## Computed bulk modulus, Young's modulus and mean nearest-neighbour distance in crystals of space group C2/m

This table holds 12 crystals of space group C2/m. The bulk modulus, Young's modulus and mean nearest-neighbour distance shown for each were calculated with PBE+D3(BJ) in VASP 6.6.1.

| crystal | bulk modulus (GPa) | Young's modulus (GPa) | mean nearest-neighbour distance (Å) |
|---|---|---|---|
| PtSnS4 | 42 | 66 | 2.45 |
| GeSeS | 39 | 54 | 2.45 |
| AsPSe3 | 34 | 65 | 2.47 |
| Mg2ZnCl6 | 23 | 32 | 2.48 |
| PtSnSe2S2 | 38 | 59 | 2.48 |
| CaMg2Cl6 | 21 | 29 | 2.52 |
| CdHgCl4 | 21 | 20 | 2.67 |
| CdHgBr4 | 19 | 20 | 2.81 |
| Y2GeI2 | 26 | 41 | 2.97 |
| CdHgI4 | 18 | 19 | 3.01 |
| CaCdI4 | 16 | 20 | 3.04 |
| La2GeI2 | 25 | 35 | 3.15 |

- Take the series CdHgCl4 2.67 Å, CdHgBr4 2.81 Å, CdHgI4 3.01 Å. One element goes down its group step by step, and each step raises the mean nearest-neighbour distance.
- I see a tendency for mean nearest-neighbour distance and bulk modulus to move in opposite directions, with some exceptions.
- There are exceptions, such as La2GeI2 and CdHgBr4: La2GeI2 has the larger mean nearest-neighbour distance (3.15 Å against 2.81 Å), yet its bulk modulus is higher (25 GPa against 19 GPa).